Table of band gap and mean nearest-neighbour distance for crystals that contain zinc

The following table gives the band gap and mean nearest-neighbour distance for 16 crystals that contain zinc. The values are results of r2SCAN calculations run in GPAW 26.7.0.

| crystal | structure | band gap (eV) | mean nearest-neighbour distance (Å) |
|---|---|---|---|
| ZnBC | P-6m2 | 0.000 | 1.9232 |
| ZnAlPSe | R3m | 2.493 | 2.3702 |
| Zn3SnSe2S2 | Cmm2 | 0.680 | 2.4044 |
| ZrZnCu2Se4 | I-42m | 1.005 | 2.4484 |
| Zn3HgTe2S2 | P3m1 | 0.000 | 2.4720 |
| SrCa3Zn2P4 | Amm2 | 0.714 | 2.4784 |
| Zn3HgSe4 | P-4m2 | 1.000 | 2.4812 |
| ZnPbSeS | Pmm2 | 0.637 | 2.5181 |
| ZnCd5Se3S3 | P3m1 | 1.143 | 2.5256 |
| ZnCd2HgSe4 | Pm | 0.679 | 2.5582 |
| MgZnTeSe | Pmm2 | 1.832 | 2.5591 |
| Zn5Te4Se | Imm2 | 1.637 | 2.5649 |
| ZnBeCdTe3 | P3m1 | 1.698 | 2.5770 |
| Na6ZnSe2S2 | Cmc2_1 | 2.415 | 2.6324 |
| Zn4TeSe3 | Pm-3m | 0.000 | 2.7149 |
| Sc2ZnPd | Heusler | 0.000 | 2.8720 |

A similar mean nearest-neighbour distance does not imply a similar band gap. For ZnCd2HgSe4 and MgZnTeSe, the mean nearest-neighbour distance is 2.5582 Å and 2.5591 Å, respectively, while the band gap is 0.679 eV and 1.832 eV. Knowledge of the mean nearest-neighbour distance of a crystal in this table gives little indication of its band gap.